Band gaps of selected crystals that contain nitrogen

Below are 10 crystals that contain nitrogen with their band gaps. The values come from revTPSS calculations in VASP 6.6.1. Before these calculations, the structures were relaxed with LDA. The mean atomic mass is not a calculated result. It follows from the formula.

```
crystal	structure	mean atomic mass (u)	band gap (eV)
Sc3AlN	Pm-3m	35.2	0.00
SiC2N4	Pm	15.4	2.61
ZrTiN2	P-6m2	41.8	0.00
Nb2N	P-31m	66.6	0.00
Zr3Si3N8	R3	33.6	2.56
SiPb2N4	Pm	71.2	0.00
Y6ScGaN8	C2/m	47.5	0.24
Si3Ge3N8	R3	29.6	3.32
Y6GaInN8	C2/m	51.9	0.76
MoN	NiAs type	55.0	0.00
```

Crystals that contain silicon (4 of them) have an average band gap of 2.12 eV, and the others one of 0.17 eV. Where the mean atomic mass is higher, the band gap is mostly smaller. The tendency does not hold for Y6GaInN8 and Sc3AlN. Although Y6GaInN8 has the higher mean atomic mass of the two (51.9 u, 35.2 u), its band gap of 0.76 eV is larger than the 0.00 eV of Sc3AlN.